The table lists the maximum atomic spin moment and maximum gap near the Fermi level of 7 point defects in crystals that contain oxygen, calculated with LDA in Quantum ESPRESSO. A prior PBEsol relaxation fixes the structures used here.

<table>
<tr><th>crystal</th><th>crystal structure</th><th>defect</th><th>max. spin moment of an atom (μB)</th><th>max. gap near the Fermi level (eV)</th></tr>
<tr><td>TaVO5</td><td>P4/nmm</td><td>V vacancy, cell of 27 atoms</td><td>0.955</td><td>1.1</td></tr>
<tr><td>ZrTiSi2O8</td><td>Pm</td><td>12.5% N</td><td>0.494</td><td>2.6</td></tr>
<tr><td>ZrO2</td><td>P2_1/c</td><td>Rh-doped, cell of 24 atoms</td><td>0.443</td><td>1.6</td></tr>
<tr><td>LaScTa2O8</td><td>Cm</td><td>P-doped, cell of 24 atoms</td><td>0.329</td><td>1.5</td></tr>
<tr><td>SiGeO4</td><td>C222_1</td><td>Bi-doped, cell of 24 atoms</td><td>0.216</td><td>3.2</td></tr>
<tr><td>YVO4</td><td>I4_1/amd</td><td>Ti-doped, cell of 36 atoms</td><td>0.134</td><td>2.8</td></tr>
<tr><td>LaMg2TaO6</td><td>R-3</td><td>Ba-doped, cell of 40 atoms</td><td>0.081</td><td>4.0</td></tr>
</table>

Crystals with a larger maximum gap near the Fermi level mostly have a smaller maximum atomic spin moment. One exception is ZrTiSi2O8 with 12.5% N compared with P-doped LaScTa2O8. Its maximum gap near the Fermi level is larger (2.6 eV against 1.5 eV), while its maximum atomic spin moment is larger (0.494 μB against 0.329 μB). At 0.955 μB, the maximum atomic spin moment of the V vacancy in TaVO5 is the largest in the set. Ba-doped LaMg2TaO6 has the smallest, 0.081 μB.